# Films with (110) faces: computed work function and density of states near the Fermi level

For 15 films with (110) faces, work function and density of states near the Fermi level were calculated with LDA in Quantum ESPRESSO. The table sums up what came out. Structural relaxation was done separately and earlier, with PBE.

| crystal | crystal structure | film | work function (eV) | DOS within 0.2 eV of the Fermi level (states/eV per atom) |
|---|---|---|---|---|
| HfTi2(110) | C2/m | 8.8 Å | 3.8 | 1.4 |
| ScAg(110) | CsCl type | 9.7 Å | 3.9 | 1.1 |
| TiTaNiRu(110) | – | 9 Å, Ni at the surface | 4.3 | 1.1 |
| FeNi2(110) | I4/mmm | 8.9 Å | 5.0 | 1.0 |
| TaAlRu2(110) | P4/mmm | 4.4 Å | 4.9 | 0.9 |
| TiTaRu2(110) | – | 9 Å, Ru at the surface | 4.9 | 0.7 |
| VCrBC(110) | – | 8 Å, Cr at the surface | 5.1 | 0.7 |
| In2Sb(110) | – | 15 Å, Sb at the surface | 4.9 | 0.6 |
| AlNiCu(110) | Imm2 | 10.5 Å | 5.0 | 0.5 |
| Hf2Ta5B7(110) | – | 11 Å, Hf at the surface | 4.0 | 0.5 |
| AgPb(110) | CsCl type | 15.5 Å | 4.3 | 0.5 |
| LiGa2Ru(110) | Heusler | 10.7 Å | 4.4 | 0.5 |
| NiSi(110) | P2_13 | 9.6 Å | 4.9 | 0.4 |
| TaNbC2(110) | P4/mmm | 11.2 Å | 4.0 | 0.4 |
| TiVBC(110) | – | 8 Å, Ti at the surface | 4.9 | 0.3 |

Knowing the density of states near the Fermi level of a crystal here tells you little about its work function. The 3 crystals that contain carbon have a mean density of states near the Fermi level of 0.5 states/eV per atom, against 0.8 states/eV per atom for the rest. Of all the crystals listed, HfTi2(110) has the highest density of states near the Fermi level (1.4 states/eV per atom) and TiVBC(110) the lowest (0.3 states/eV per atom).